This table contains calculated values of the maximum gap near the Fermi level, change in volume per atom and distance to the site's neighbours for 14 point defects in crystals that contain hydrogen. The calculations were made with PBEsol in Quantum ESPRESSO 7.5.

| crystal | crystal structure | defect | max. gap near the Fermi level (eV) | change in volume (%) | mean distance to neighbours (Å) |
|---|---|---|---|---|---|
| Li2H2SeO5 | P2_1 | 25% Hg | 1.89 | 4.68 | 2.5838 |
| RbH | rock salt | Na-doped, cell of 54 atoms | 2.69 | -1.82 | 2.7371 |
| LiHS | Pmc2_1 | 25% Mn | 0.44 | -5.65 | 2.3814 |
| K3ZnH5 | I4/mcm | Ba-doped, cell of 36 atoms | 3.03 | -0.19 | 2.8863 |
| SrAlSnH | P3m1 | P-doped, cell of 36 atoms | 0.62 | -1.69 | 2.4523 |
| GaHO2 | Pnma | 12.5% Pb | 1.70 | 6.11 | 2.2775 |
| K9Te3H2F | P-3m1 | Sb-doped, cell of 30 atoms | 2.33 | 0.67 | 3.7358 |
| LiAlH4 | Cmm2 | 6.25% O, +0.75% biaxial strain in the (110) plane | 2.87 | -3.72 | 1.7402 |
| LiH2BrO | Cmcm | 25% Te | 2.93 | 4.36 | 2.4420 |
| LiH2N | I-4 | 25% C | 1.48 | 4.14 | 1.1221 |
| CsRb3H4 | Pm-3m | Na-doped, cell of 32 atoms | 2.43 | -4.69 | 2.6971 |
| NaH3SO5 | Cc | 10% N | 3.41 | 1.09 | 1.0456 |
| KH | rock salt | Na-doped, cell of 32 atoms | 2.97 | -2.10 | 2.6255 |
| Na2PtH6 | Fm-3m | Li-doped, cell of 36 atoms | 3.27 | -2.98 | 2.4669 |

Sorting by the distance to the site's neighbours does not bring the maximum gap near the Fermi level into any recognisable order. A maximum gap near the Fermi level of 3.41 eV is calculated for NaH3SO5 with 10% N, the largest value in the table. The smallest, 0.44 eV, belongs to LiHS with 25% Mn.